This screening covers 12 point defects in crystals that contain calcium. For each crystal, the maximum atomic spin moment and outward shift of the neighbours were computed at the r2SCAN level using VASP 6.6.1.

| crystal | crystal structure | defect | max. spin moment of an atom (μB) | mean outward shift of neighbours (Å) |
|---|---|---|---|---|
| CaCrF4 | I4/mcm | Cr vacancy, cell of 23 atoms | 3.75 | 0.326 |
| Ba3CaRu2O9 | P6_3/mmc | Ru vacancy, cell of 29 atoms | 1.67 | 0.054 |
| CaCo2As2 | I4/mmm | As vacancy, cell of 24 atoms | 1.59 | -0.184 |
| Ca2PbO4 | Pbam | Ca vacancy, cell of 27 atoms | 0.57 | 0.167 |
| CaSeO4 | I4_1/a | Se vacancy, cell of 23 atoms | 0.49 | -0.331 |
| Na3CaYSe4 | P-43m | Y vacancy, cell of 35 atoms | 0.31 | 0.577 |
| CaLi2SiO4 | I-42m | Ca-on-Li antisite, cell of 32 atoms | 0.22 | 0.249 |
| CaCO3 | R-3c | Ca vacancy, cell of 39 atoms | 0.15 | 0.138 |
| SrCaTi2O6 | I-42m | Ca vacancy, cell of 39 atoms | 0.10 | 0.181 |
| CaMg3H8 | Immm | H vacancy (next to 1 Ca, 1 H and 2 Mg), cell of 23 atoms | 0.07 | 0.024 |
| CaBr2 | P4_2/mnm | Br vacancy, cell of 23 atoms | 0.05 | -0.119 |
| CaCl2 | Pnnm | Cl vacancy, cell of 23 atoms | 0.05 | -0.102 |

Of all crystals listed, the Y vacancy in Na3CaYSe4 has the largest outward shift of the neighbours (0.577 Å). The Se vacancy in CaSeO4 has the smallest outward shift of the neighbours (-0.331 Å). Within this set, the maximum atomic spin moment does not follow the outward shift of the neighbours in any evident way.